The table lists the band gap and ionisation energy of 9 films that contain lead. All values were calculated with LAK in VASP. Before these calculations, all structures had been relaxed with PBEsol.

| crystal | crystal structure | film | band gap (eV) | ionisation energy (eV) |
|---|---|---|---|---|
| PbF2(010) | Pnma | 3.9 Å | 5.0 | 7.1 |
| MgPbO2(100) | P4/nmm | 8.0 Å | 2.1 | 5.0 |
| CdPbTeSe(11-20) | P3m1 | 9.2 Å | 1.7 | 5.0 |
| PbSnS2(110) | P4/mmm | 5.9 Å | 1.6 | 4.3 |
| Pb2SeS(11-20) | R-3m | 8.5 Å | 1.6 | 4.8 |
| Pb2TeSe(11-20) | R-3m | 4.4 Å | 1.5 | 4.8 |
| PbS(001) | rock salt | 8.8 Å | 1.4 | 4.6 |
| Pb3SeS2(110) | I4/mmm | 9.0 Å | 1.3 | 4.5 |
| SnPb4Se5(010) | R-3m | 8.6 Å | 1.1 | 4.6 |

- Across the table, the band gap is largest for PbF2(010) and smallest for SnPb4Se5(010). The two values are 5.0 eV and 1.1 eV.
- Where the band gap is larger, the ionisation energy is usually higher as well.
- One exception concerns PbSnS2(110) and PbS(001). Of the two, PbSnS2(110) has the larger band gap, at 1.6 eV compared with 1.4 eV. Its ionisation energy of 4.3 eV is nevertheless lower than the 4.6 eV found for PbS(001).